For 15 crystals that contain germanium, the elastic constant C33 and volume per atom given here were calculated with HSE06, using the unnamed plane-wave code.

```
crystal            C33 (GPa)  volume per atom (Å³)
BaAuSi2Ge (I4mm)      121.07                  21.3
SrPdGe3 (I4mm)        116.28                  20.6
SrCuAgGe2 (I-4m2)     120.45                  20.3
SrCuPdGe2 (I-4m2)     123.99                  19.4
CdRe3Ge2 (P6/mmm)     350.68                  17.8
TaNbGe (I4/mmm)       392.51                  17.2
GeO2 (I-42d)           56.87                  16.6
ZrNiGe2 (P4/nmm)      186.93                  16.1
NbGe2 (P6_222)        427.03                  16.0
RuGe2 (I4/mcm)        325.66                  15.3
TaRuGe (P-6m2)        452.01                  15.1
WGe2 (I4/mmm)         434.31                  14.9
Ir3Ge (I4/mcm)        538.90                  14.1
VRuGe (P-6m2)         452.26                  13.7
Ru3Ge (P6_3/mmc)      497.40                  13.5
```

- The elastic constant C33 is highest for Ir3Ge and lowest for GeO2, with values of 538.90 GPa and 56.87 GPa.
- The volume per atom and the elastic constant C33 tend to move in opposite directions: a larger volume per atom usually comes with a lower elastic constant C33.
- Not every pair follows the pattern. For BaAuSi2Ge and GeO2, the volumes per atom are 21.3 Å³ and 16.6 Å³, so BaAuSi2Ge has the larger volume per atom, yet the elastic constants C33 are 121.07 GPa and 56.87 GPa, and the elastic constant C33 of BaAuSi2Ge is the higher one.
- With volumes per atom of 16.1 Å³ and 16.0 Å³, ZrNiGe2 and NbGe2 are almost alike in this respect, yet their elastic constants C33 of 186.93 GPa and 427.03 GPa are clearly apart.
- For the 3 crystals in the table that contain strontium, the mean elastic constant C33 comes to 120.24 GPa. The remaining crystals have a mean of 352.97 GPa.

These results do not establish that every crystal listed can be made. Some of them are known only from calculations.